**Formation energy, elastic constant C13, elastic constant C12 and Debye temperature of crystals that contain zirconium**

The table lists formation energy, elastic constant C13, elastic constant C12 and Debye temperature for 15 crystals that contain zirconium. All values were calculated with PET-MAD-S 1.6 in UPET 0.3.1.

| crystal | structure | formation energy (eV/atom) | C13 (GPa) | C12 (GPa) | elastic Debye temperature (K) |
|---|---|---|---|---|---|
| CsRbZrF6 | P3m1 | -3.7090 | 17.6 | 21 | 224 |
| SrZrSb2 | R-3m | -1.0031 | 40.2 | 23 | 244 |
| Zr2Zn | I4/mmm | -0.2209 | 87.7 | 61 | 268 |
| Zr10AlGaSb6 | P-31m | -0.8396 | 55.8 | 63 | 333 |
| Zr5As4 | P6_3/mcm | -1.1549 | 88.2 | 73 | 360 |
| ZrTaSi2 | R-3m | -0.4404 | 122.3 | 79 | 342 |
| Zr6CN3 | R3 | -1.4736 | 100.1 | 85 | 555 |
| Zr2RuB | P6_3/mmc | -0.2972 | 105.1 | 94 | 377 |
| Zr3Si3N8 | R3 | -1.3178 | 90.7 | 108 | 619 |
| Zr4SiC3 | P6_3/mmc | -0.9808 | 113.9 | 109 | 564 |
| ZrHfCN | P3m1 | -1.4020 | 96.8 | 114 | 538 |
| ZrHf4N5 | R-3m | -1.9262 | 163.1 | 120 | 473 |
| Zr2HfNbN4 | P-6m2 | -1.8054 | 94.5 | 128 | 634 |
| ZrHfCN | P4/mmm | -1.5678 | 68.8 | 158 | 570 |
| ZrTa5CN5 | P3m1 | -1.2566 | 94.7 | 181 | 537 |

Look at Debye temperature and elastic constant C12 side by side. A higher Debye temperature usually comes with a higher elastic constant C12. Not every crystal fits. Zr3Si3N8 has a higher Debye temperature than ZrTa5CN5 (619 K against 537 K), but a lower elastic constant C12 (108 GPa against 181 GPa).

Zr2HfNbN4 has the highest Debye temperature in the table, at 634 K. CsRbZrF6 has the lowest Debye temperature, at 224 K. A similar Debye temperature does not mean a similar elastic constant C12. ZrHfCN (P3m1) and ZrTa5CN5 show this: 538 K and 537 K, but 114 GPa and 181 GPa. A caution: some of these crystals exist only on paper. Calculations of this kind do not show which ones can be made.